## Crystals that contain indium: Fermi velocity, Young's modulus and bulk modulus

The Fermi velocity, Young's modulus and bulk modulus of 9 crystals that contain indium are shown below. They were computed with VASP at the PBEsol level.

| crystal | mean Fermi velocity (×10⁵ m/s) | Young's modulus (GPa) | bulk modulus (GPa) |
|---|---|---|---|
| InNiBi (half-Heusler) | 7.7 | 78.01 | 84.5 |
| TiInFeCo (F-43m) | 2.2 | 243.09 | 189.7 |
| GaInBi2 (P-4m2) | 6.3 | 42.17 | 38.6 |
| MgGaIn2 (I-4m2) | 12.5 | 27.15 | 48.0 |
| InNiSn (half-Heusler) | 9.3 | 112.71 | 93.7 |
| In2Si (antifluorite) | 9.2 | 12.72 | 51.0 |
| Li2InCd (Heusler) | 12.3 | 57.08 | 37.2 |
| YInAg2 (Heusler) | 7.3 | 77.38 | 89.8 |
| Na2GaIn (F-43m) | 7.6 | 35.07 | 27.6 |

The bulk modulus and the Young's modulus tend to rise together. A higher bulk modulus usually goes with a higher Young's modulus. The tendency does not hold for In2Si and Li2InCd. The bulk modulus of In2Si is higher: 51.0 GPa against 37.2 GPa. But its Young's modulus is lower: 12.72 GPa against 57.08 GPa. TiInFeCo has the highest bulk modulus in the table (189.7 GPa). The lowest belongs to Na2GaIn (27.6 GPa). The mean bulk modulus is 38.1 GPa for the 3 crystals that contain gallium. It is 91.0 GPa for the rest.